Calculated band gap and electron affinity of films that contain silicon

The table below lists the band gap and electron affinity of 18 films that contain silicon, all calculated with PW91 in GPAW 26.7.0. The structures entering these calculations come from an earlier relaxation with PBE.

```
crystal             crystal structure                    film  band gap (eV)  electron affinity (eV)
SiGeO4(100)                      Cmmm                   6.1 Å            3.1                    5.17
TiSiO4(100)                      Cmmm                  15.7 Å            0.9                    6.64
Si3Ge4SnPbC(010)                   Cm                   3.9 Å            0.6                    4.23
Cd2Si2SbAs3(11-20)                  –  8 Å, Sb at the surface            0.2                    4.34
Si5Sn(11-20)                     P3m1         6.0 Å, H-capped            1.5                    3.42
Cd2Si2BiAs3(11-20)                  –  8 Å, Bi at the surface            0.2                    4.07
Si3Ge4C(11-20)                   P3m1                   9.5 Å            0.3                    4.44
Cd2Si2As3P(11-20)                   –   8 Å, P at the surface            0.4                    4.55
Si3N4(0001)                         –   7 Å, N at the surface            1.9                    3.95
Si15As2N18(0001)                    –  7 Å, As at the surface            1.1                    4.23
SiSn(11-20)                      R-3m         6.4 Å, H-capped            1.3                    3.49
Si15P2N18(0001)                     –   7 Å, P at the surface            1.5                    4.37
CdSiAs2(11-20)                      –  8 Å, As at the surface            0.3                    4.47
SnSiO4(100)                   P-42_1m                   9.1 Å            1.9                    5.60
SiGe(110)                 zinc blende         9.9 Å, H-capped            1.2                    3.28
ZnSiP2(110)                     I-42d                  17.2 Å            0.9                    4.65
SiO2(0001)                     P3_121                   9.2 Å            3.8                    4.40
Si15Sb2N18(0001)                    –  7 Å, Sb at the surface            1.5                    3.79
```

Of all the crystals here, TiSiO4(100) has the largest electron affinity (6.64 eV), while SiGe(110) has the smallest (3.28 eV). For this set of crystals, the electron affinity neither rises nor falls in any recognisable way with the band gap. The 4 crystals that contain oxygen have a mean electron affinity of 5.45 eV, while the others average 4.09 eV.